# Table of density of states near the Fermi level, distance to the site's neighbours, change in volume per atom and substitution energy for point defects in crystals that contain tin

We calculated the density of states near the Fermi level, distance to the site's neighbours, change in volume per atom and substitution energy of 7 point defects in crystals that contain tin with PBEsol, using the unnamed code, and collected the results in the table below.

```
crystal,crystal structure,defect,DOS within 0.4 eV of the Fermi level (states/eV per atom),mean distance to neighbours (Å),change in volume (%),substitution energy (eV)
Ni9Sn2Sb,P4/mmm,"Pt-doped, cell of 48 atoms",0.601,2.66,1.0,-0.10
CuSn,NiAs type,"Pt-doped, cell of 32 atoms",0.315,2.68,0.6,-1.11
IrSn2,fluorite,"Pt-doped, cell of 24 atoms",0.423,2.79,0.6,-0.75
Si4Ge3Sn4C5,Pm,"N-doped, cell of 32 atoms",0.167,2.19,0.4,-0.93
La3Co4Sn13,Pm-3n,"Zn-doped, cell of 40 atoms",0.408,3.22,-0.7,0.29
CoCuSn4,P4/mmm,"Fe-doped, cell of 24 atoms",0.522,2.65,-1.8,0.13
Ge2Sn,P3m1,"B-doped, cell of 24 atoms",0.132,2.20,-4.0,1.39
```

Broadly speaking, the crystals whose substitution energy is higher are the ones whose change in volume per atom is smaller. The trend does not hold for Pt-doped Ni9Sn2Sb and N-doped Si4Ge3Sn4C5. The substitution energy is −0.10 eV for Pt-doped Ni9Sn2Sb and −0.93 eV for N-doped Si4Ge3Sn4C5, while the change in volume per atom is 1.0 % for Pt-doped Ni9Sn2Sb, which is larger than the 0.4 % of N-doped Si4Ge3Sn4C5. Looking at the substitution energy, B-doped Ge2Sn comes out on top with 1.39 eV, and Pt-doped CuSn comes last with −1.11 eV.